## Band gaps of crystals that contain hafnium

For 11 crystals that contain hafnium, the table gives band gaps as calculated with PBE in ABINIT 10.8.3. All structures come from an earlier relaxation with LDA, a different method. The mean atomic mass is not a result of the calculations but follows directly from the formula.

\begin{tabular}{lrrr}
\hline
crystal & structure & mean atomic mass (u) & band gap (eV) \\
\hline
ZrHfSi2O8 & I-4m2 & 37.82 & 4.97 \\
HfO2 & P4\_2/nmc & 70.16 & 4.74 \\
Sr2HfSnO6 & P4/mmm & 56.84 & 3.96 \\
HfO2 & fluorite & 70.16 & 3.94 \\
Hf5SiN8 & I-4 & 73.76 & 1.87 \\
Hf3Ge3N8 & C2 & 61.82 & 1.77 \\
HfTiTaN3 & P3m1 & 74.89 & 0.00 \\
HfTaSi4 & Pmma & 78.63 & 0.00 \\
ZrHfC2 & P4/mmm & 73.43 & 0.00 \\
HfTiWN3 & P3m1 & 75.37 & 0.00 \\
HfWSi4 & F222 & 79.11 & 0.00 \\
\hline
\end{tabular}

- In most cases, the mean atomic mass is lower where the band gap is larger.
- HfO2 (P4_2/nmc) runs against this: its band gap is larger than that of Hf3Ge3N8 (4.74 eV against 1.77 eV), yet its mean atomic mass, 70.16 u, is higher than the 61.82 u of Hf3Ge3N8.
- The 4 crystals that contain oxygen have a mean band gap of 4.40 eV, the others one of 0.52 eV.